# Calculated elastic constant C12, formation energy and elastic constant C11 of crystals that contain silver

The table lists the elastic constant C12, formation energy and elastic constant C11 of 8 crystals that contain silver, calculated with HSE06 in VASP.

\begin{tabular}{lrrr}
\hline
crystal & C12 (GPa) & formation energy (eV/atom) & C11 (GPa) \\
\hline
AlAgTe2 (P-4m2) & 23.29 & -0.4685 & 76.87 \\
AlCd2AgTe4 (I-42m) & 34.55 & -0.5427 & 55.79 \\
AlAgS2 (P3m1) & 52.48 & -0.8131 & 132.80 \\
AlCd2AgS4 (I-42m) & 54.02 & -0.8224 & 80.13 \\
Mg2InAgSe4 (I-42m) & 43.30 & -0.9865 & 62.32 \\
Ga2CuAgO4 (P-6m2) & 91.57 & -1.3901 & 251.62 \\
Al2CuAgO4 (P-6m2) & 83.66 & -2.1488 & 310.31 \\
Y2CuAgO4 (P-6m2) & 61.93 & -2.5108 & 186.51 \\
\hline
\end{tabular}

Crystals with a higher formation energy tend to have a lower elastic constant C12. Against this tendency, the elastic constant C12 of Ga2CuAgO4 (91.57 GPa) is higher than that of Y2CuAgO4 (61.93 GPa), even though the formation energy of Ga2CuAgO4 (-1.3901 eV/atom) is higher than that of Y2CuAgO4 (-2.5108 eV/atom). The formation energy ranges from -2.5108 eV/atom for Y2CuAgO4 to -0.4685 eV/atom for AlAgTe2. Averaged over the 3 crystals that contain oxygen, the formation energy is -2.0166 eV/atom. For the other crystals the average is -0.7266 eV/atom.